For 8 point defects in crystals that contain tantalum, the maximum gap near the Fermi level, change in volume per atom and distance to the site's neighbours were calculated with PBEsol in VASP 6.6.1, and the results are collected in the table.

| crystal | crystal structure | defect | max. gap near the Fermi level (eV) | change in volume (%) | mean distance to neighbours (Å) |
|---|---|---|---|---|---|
| LaTaO4 | Cmc2_1 | Mo-doped, cell of 24 atoms | 2.16 | −0.824 | 1.96 |
| TaNbO5 | P2_1/m | Mo-doped, cell of 28 atoms | 1.36 | −0.735 | 1.94 |
| KNaTaNbO6 | F-43m | Mo-doped, cell of 40 atoms | 1.33 | −0.705 | 1.94 |
| LaYTa2O8 | P2 | W-doped, cell of 24 atoms | 3.05 | −0.250 | 2.01 |
| Ta2O5 | Pbam | 25% W | 2.56 | −0.223 | 1.89 |
| TaAlO4 | I4_1md | Zr-doped, cell of 36 atoms | 2.65 | 1.082 | 2.07 |
| NaLiTa2O6 | R3 | Zr-doped, cell of 40 atoms | 3.15 | 1.412 | 2.07 |
| Sc2TaNbO8 | P2 | Y-doped, cell of 24 atoms | 3.72 | 2.181 | 2.23 |

Of the crystals in the table, Y-doped Sc2TaNbO8 has the largest distance to the site's neighbours at 2.23 Å, and Ta2O5 with 25% W has the smallest, at 1.89 Å. The distance to the site's neighbours generally follows the maximum gap near the Fermi level. A larger maximum gap near the Fermi level usually comes with a larger distance to the site's neighbours, though not in every case. Ta2O5 with 25% W and Mo-doped TaNbO5 go against this tendency. The maximum gap near the Fermi level of Ta2O5 with 25% W is larger (2.56 eV against 1.36 eV), while its distance to the site's neighbours is smaller: 1.89 Å against 1.94 Å.